This table gives the band gap, electron affinity and ionisation energy of 15 films with (110) faces. The figures were calculated, using HSE06+D3(BJ) within VASP. The crystal structures had been relaxed beforehand with a different method, PBEsol.

```
crystal	crystal structure	film	band gap (eV)	electron affinity (eV)	ionisation energy (eV)
SiC(110)	zinc blende	9.2 Å, H-capped	2.979	2.77	5.745
GaCuSe2(110)	I-42d	3.9 Å	2.901	3.30	6.199
CuI(110)	zinc blende	8.4 Å	3.092	2.48	5.574
LiCl(110)	rock salt	14.3 Å	6.383	1.28	7.662
Zn5Se2S3(110)	–	10 Å, Se at the surface	3.251	3.06	6.315
BAs(110)	–	14 Å, As at the surface	1.026	4.48	5.504
CdGeAs2(110)	I-42d	6.3 Å	0.860	4.62	5.477
LiAsSe2(110)	C2/m	16.3 Å	0.472	4.85	5.320
ZnS(110)	zinc blende	7.6 Å	3.723	3.05	6.768
SnC(110)	zinc blende	8.9 Å, H-capped	2.560	2.45	5.007
Zn5S3O2(110)	–	10 Å, O at the surface	2.497	3.68	6.180
InSb(110)	zinc blende	4.6 Å	1.742	3.42	5.164
InAs(110)	zinc blende	10.7 Å	1.312	3.93	5.239
SrTe(110)	rock salt	9.4 Å	2.467	2.25	4.713
AlSb(110)	zinc blende	4.4 Å	2.025	3.57	5.594
```

As a general trend, a crystal with a higher ionisation energy tends to have a larger band gap too. Compare BAs(110) with SnC(110). The ionisation energy is 5.504 eV for BAs(110) and 5.007 eV for SnC(110), so BAs(110) has the higher ionisation energy, but its band gap is smaller: 1.026 eV against 2.560 eV. If we separate out the 3 crystals that contain sulfur, their mean ionisation energy comes to 6.421 eV, compared with 5.600 eV for the rest. The highest ionisation energy in the table belongs to LiCl(110), at 7.662 eV, and the lowest to SrTe(110), at 4.713 eV.